# Mean nearest-neighbour distance, density and minimum direct gap for a set of crystals that contain nitrogen

For 13 crystals that contain nitrogen, the table gives the mean nearest-neighbour distance, density and minimum direct gap. The calculations used revPBE as implemented in Quantum ESPRESSO 7.5.

```json
[
  {"crystal": "MgSiN2", "structure": "Pna2_1", "mean nearest-neighbour distance (Å)": 1.841, "density (g/cm³)": 3.0, "minimum direct gap (eV)": 4.380},
  {"crystal": "BN", "structure": "wurtzite", "mean nearest-neighbour distance (Å)": 1.570, "density (g/cm³)": 3.4, "minimum direct gap (eV)": 8.257},
  {"crystal": "GaN", "structure": "rock salt", "mean nearest-neighbour distance (Å)": 2.145, "density (g/cm³)": 7.0, "minimum direct gap (eV)": 2.293},
  {"crystal": "GaN", "structure": "wurtzite", "mean nearest-neighbour distance (Å)": 1.976, "density (g/cm³)": 5.8, "minimum direct gap (eV)": 1.721},
  {"crystal": "AlN", "structure": "wurtzite", "mean nearest-neighbour distance (Å)": 1.909, "density (g/cm³)": 3.2, "minimum direct gap (eV)": 4.001},
  {"crystal": "WN2", "structure": "P6_3/mmc", "mean nearest-neighbour distance (Å)": 1.642, "density (g/cm³)": 12.0, "minimum direct gap (eV)": 1.689},
  {"crystal": "BN", "structure": "zinc blende", "mean nearest-neighbour distance (Å)": 1.572, "density (g/cm³)": 3.4, "minimum direct gap (eV)": 8.791},
  {"crystal": "ScAl2GaN4", "structure": "P-42m", "mean nearest-neighbour distance (Å)": 1.960, "density (g/cm³)": 3.9, "minimum direct gap (eV)": 3.205},
  {"crystal": "MoN2", "structure": "P6_3/mmc", "mean nearest-neighbour distance (Å)": 1.624, "density (g/cm³)": 7.1, "minimum direct gap (eV)": 1.225},
  {"crystal": "Al5InN6", "structure": "R32", "mean nearest-neighbour distance (Å)": 1.926, "density (g/cm³)": 4.2, "minimum direct gap (eV)": 2.117},
  {"crystal": "Al2GaN3", "structure": "P3m1", "mean nearest-neighbour distance (Å)": 1.919, "density (g/cm³)": 4.1, "minimum direct gap (eV)": 2.803},
  {"crystal": "AlN", "structure": "rock salt", "mean nearest-neighbour distance (Å)": 2.035, "density (g/cm³)": 4.0, "minimum direct gap (eV)": 5.418},
  {"crystal": "ScAl5N6", "structure": "R32", "mean nearest-neighbour distance (Å)": 1.937, "density (g/cm³)": 3.4, "minimum direct gap (eV)": 2.775}
]
```

- The largest mean nearest-neighbour distance in the table is that of GaN (rock salt), 2.145 Å. The smallest is that of BN (wurtzite), 1.570 Å.
- The density and the mean nearest-neighbour distance show no clear relation in this table.
- With almost equal densities (7.0 g/cm³ and 7.1 g/cm³), GaN (rock salt) and MoN2 still differ in mean nearest-neighbour distance: 2.145 Å against 1.624 Å.
- Replacing one element by the next in its group raises the mean nearest-neighbour distance each time: BN (wurtzite) 1.570 Å, AlN (wurtzite) 1.909 Å, GaN (wurtzite) 1.976 Å.